# Table of electron affinity, ionisation energy and surface energy for films that contain indium

This table collects electron affinity, ionisation energy and surface energy for 9 films that contain indium, all obtained from LDA calculations in GPAW.

```
crystal,crystal structure,film,electron affinity (eV),ionisation energy (eV),surface energy (J/m²)
Al2In2As3P(010),Cm,4.1 Å,3.93,5.641,0.64
AlInSbP(11-20),R3m,6.3 Å,5.07,5.181,0.60
InSb(110),zinc blende,6.9 Å,4.73,4.773,0.55
Sc2InN3(100),C2/m,9.5 Å,4.34,4.479,2.46
InAs(110),zinc blende,6.4 Å,4.81,5.085,0.69
Ga2InSb3(100),I-4m2,4.4 Å,4.24,4.923,0.52
ScInN2(110),P4/mmm,4.5 Å,4.01,4.063,1.17
In2Si2O7(110),C2/m,5.1 Å,5.36,7.578,1.15
GaIn2AsP2(010),Imm2,12.2 Å,4.17,5.099,0.86
```

No clear relation between the ionisation energy and the surface energy is apparent in these data.